Each row of the table corresponds to one of 15 crystals that contain tin and gives its volume per atom and density. The values were calculated with PBE using VASP 6.6.1.

```
crystal	volume per atom (Å³)	density (g/cm³)
ZrSnH4 (R-3m)	9.72	6.09
Li4SnO4 (I4/m)	11.44	3.39
ZrSiSn2O6 (Amm2)	13.81	5.45
Cu5PdSn2 (Pmm2)	14.95	9.19
Ni3Ag3Sn2 (R3m)	16.17	9.46
SrAu2SnO4 (P-3m1)	18.04	7.64
HfPdSn (half-Heusler)	21.41	10.43
AuPt3Sn2Bi2 (P3m1)	23.06	12.94
LaPtSn (P-62m)	24.20	10.36
AlInSn4P2 (P-6m2)	24.73	5.70
Zn3Sn2PbAs3P3 (Pmm2)	25.18	5.27
Zn3Sn3As4 (P-42m)	26.57	5.32
HfSnPb2S6 (Pmm2)	27.48	5.46
GeSn2Pb (R3m)	35.18	6.10
Cs2SnPbBr6 (P4/mmm)	42.37	4.20
```

Of all entries, Cs2SnPbBr6 has the largest volume per atom, at 42.37 Å³, while ZrSnH4 has the smallest volume per atom, at 9.72 Å³. In this table, the density and the volume per atom show no clear relation to each other. The relation used for density is a simple one: the mean atomic mass, in u, is divided by the volume per atom, in Å³, and the result is multiplied by 1.6605 to give g/cm³.